# Calculated maximum gap near the Fermi level and substitution energy for point defects in crystals that contain gallium

The table lists maximum gap near the Fermi level and substitution energy for 12 point defects in crystals that contain gallium. All values were calculated with r2SCAN in VASP 6.6.1.

| crystal | crystal structure | defect | max. gap near the Fermi level (eV) | substitution energy (eV) |
|---|---|---|---|---|
| ZnGaPS | R3m | As-doped, cell of 28 atoms | 2.143 | 2.5 |
| GaTlTeSe | Ama2 | As-doped, cell of 32 atoms | 0.683 | 1.9 |
| GaAlAs2 | P3m1 | Sn-doped, cell of 36 atoms | 0.859 | 2.0 |
| Ga2Te5 | I4/m | Hg-doped, cell of 56 atoms | 1.250 | 1.5 |
| GaN | zinc blende | As-doped, cell of 54 atoms | 1.441 | 3.5 |
| GaAgO2 | R-3m | Pb-doped, cell of 52 atoms | 0.665 | 4.2 |
| Ga2TeSe2 | I4_1md | Sb-doped, cell of 30 atoms | 1.283 | 1.9 |
| Ga2InN3 | R3 | P-doped, cell of 24 atoms | 1.130 | 0.9 |
| Al6GaP7 | Cm | Hg-doped, cell of 42 atoms | 1.770 | 2.9 |
| ScAl2GaN4 | Pm | Zn-doped, cell of 32 atoms | 3.356 | 2.7 |
| GaAl3N4 | Cm | Si-doped, cell of 32 atoms | 4.191 | 1.5 |
| Ga3InP4 | Amm2 | Ge-doped, cell of 32 atoms | 1.408 | 1.5 |

Sorting by maximum gap near the Fermi level does not bring out any clear order in substitution energy.